Volume per atom and transverse speed of sound of crystals that contain ruthenium

Calculated with PET-OMat-S in UPET: volume per atom and transverse speed of sound of 15 crystals that contain ruthenium.

| crystal | volume per atom (Å³) | transverse speed of sound (km/s) |
|---|---|---|
| Fe6RuGe (P4/mmm) | 12.02 | 2.83 |
| TaRuN (P4/nmm) | 12.18 | 3.46 |
| Al2CoRu (P4/mmm) | 12.66 | 3.81 |
| NiRuSiGe (P2_1) | 13.03 | 2.98 |
| Co5Ir5Ru2 (P3m1) | 13.07 | 2.88 |
| NiRu3 (P-6m2) | 13.17 | 3.47 |
| Al4CoPtRu2 (P4/mmm) | 13.35 | 3.30 |
| VRu (CsCl type) | 13.58 | 2.72 |
| Ru4Si3Ge (Pm) | 13.97 | 3.41 |
| Ir3Ru4 (R-3m) | 14.10 | 3.51 |
| CoRu3Si8 (R-3m) | 14.65 | 2.59 |
| RuW (Pmma) | 15.01 | 2.21 |
| HfTiRu3 (P4mm) | 15.73 | 2.40 |
| Zr3VRuMoSi3 (Pm) | 16.43 | 3.48 |
| Ru2Sb2TeS (P2_1) | 20.75 | 3.03 |

No clear link between volume per atom and transverse speed of sound appears here. Of all entries, Ru2Sb2TeS shows the largest volume per atom (20.75 Å³) and Fe6RuGe the smallest (12.02 Å³).